**Current results on band gap, maximum zone-centre phonon frequency without LO shift and minimum optical phonon frequency for crystals that contain scandium**

I have now computed band gap, maximum zone-centre phonon frequency without LO shift and minimum optical phonon frequency for 13 crystals that contain scandium with PBE, running VASP 6.6.1, and the results are collected in the following table.

| crystal | structure | band gap (eV) | max. phonon at Γ, no LO shift (cm⁻¹) | min. optical phonon at Γ (cm⁻¹) |
|---|---|---|---|---|
| ScBO3 | Pmmn | 3.322 | 1416.0 | 149.3 |
| ScAlB2N4 | Pm | 1.868 | 1178.2 | 84.4 |
| KScZr2O6 | P4/mmm | 1.650 | 807.4 | -273.1 |
| Y2ScTaO7 | Cmmm | 3.149 | 782.6 | -207.4 |
| Sc2O3 | P6/mmm | 1.410 | 698.6 | 145.1 |
| Sc3AlN4 | Cmmm | 0.286 | 678.8 | 165.3 |
| Sc3GaN4 | Pm | 1.163 | 641.6 | 95.5 |
| ScGaN2 | Pmmn | 1.492 | 613.0 | -60.7 |
| Sc4GaN5 | C2/m | 0.450 | 607.9 | 110.5 |
| Sc3InN4 | P-43m | 2.165 | 601.9 | 157.2 |
| LiSc2Ga2 | P4/mbm | 0.000 | 391.8 | 80.2 |
| Sc2GaInSe6 | P-3m1 | 0.000 | 307.1 | 26.7 |
| Lu3ScS4 | Pm-3m | 0.000 | 299.9 | 66.9 |

I see no clear relation between minimum optical phonon frequency and maximum zone-centre phonon frequency without LO shift in this table. The mean minimum optical phonon frequency differs between the two groups, at -46.5 cm⁻¹ for the 4 crystals that contain oxygen and 80.7 cm⁻¹ for all others.

In the table of phonon frequencies, I list imaginary frequencies as negative numbers. A negative entry therefore means that the structure is not stable in this form.